For 13 crystals of space group P4mm that contain platinum, the volume per atom, density, density of states near the Fermi level and formation energy given below were calculated with PBEsol using VASP 6.6.1.

| crystal | volume per atom (Å³) | density (g/cm³) | DOS within 0.2 eV of the Fermi level (states/eV per atom) | formation energy (eV/atom) |
|---|---|---|---|---|
| CaZrPt6B | 15.69 | 15.4 | 0.28 | −0.8500 |
| Al3AgPtRh | 14.44 | 9.3 | 0.36 | −0.7021 |
| Al3CoAgPt | 13.84 | 8.9 | 0.35 | −0.5463 |
| Al2CoPt3 | 13.56 | 14.3 | 0.70 | −0.6442 |
| PdPtRuSi3 | 13.46 | 10.0 | 0.40 | −0.4287 |
| Al3CoPtIr | 13.04 | 11.2 | 0.38 | −0.8258 |
| Al3NiCuPt | 13.00 | 8.5 | 0.30 | −0.6188 |
| CoPdPtSi3 | 12.79 | 9.6 | 0.52 | −0.3721 |
| Mn2Ni3Pt3 | 12.75 | 14.2 | 1.01 | −0.1973 |
| Fe3NiPdPt | 12.72 | 11.5 | 1.04 | 0.0291 |
| Fe2Ni3Pt3 | 12.57 | 14.4 | 0.92 | −0.1240 |
| Co2Pd2PtSi5 | 12.52 | 8.8 | 0.50 | −0.3880 |
| AlNiCuPt | 12.52 | 11.4 | 0.49 | −0.3535 |

Among the crystals listed, Fe3NiPdPt has the highest formation energy, at 0.0291 eV/atom, and CaZrPt6B the lowest formation energy, at −0.8500 eV/atom. As the formation energy increases, the volume per atom tends to decrease. One departure from the trend concerns Al3CoAgPt and Al3CoPtIr. The formation energy is −0.5463 eV/atom for Al3CoAgPt and −0.8258 eV/atom for Al3CoPtIr, while the volume per atom is 13.84 Å³ and 13.04 Å³ respectively, so the volume per atom of Al3CoAgPt is larger. The tendency is also broken by Mn2Ni3Pt3 and Co2Pd2PtSi5, since the higher formation energy belongs to Mn2Ni3Pt3 (−0.1973 eV/atom, against −0.3880 eV/atom for Co2Pd2PtSi5) while Mn2Ni3Pt3 has the larger volume per atom (12.75 Å³, against 12.52 Å³). The mean formation energy is −0.2529 eV/atom for the 5 crystals that contain nickel and −0.5947 eV/atom for all other crystals in the table.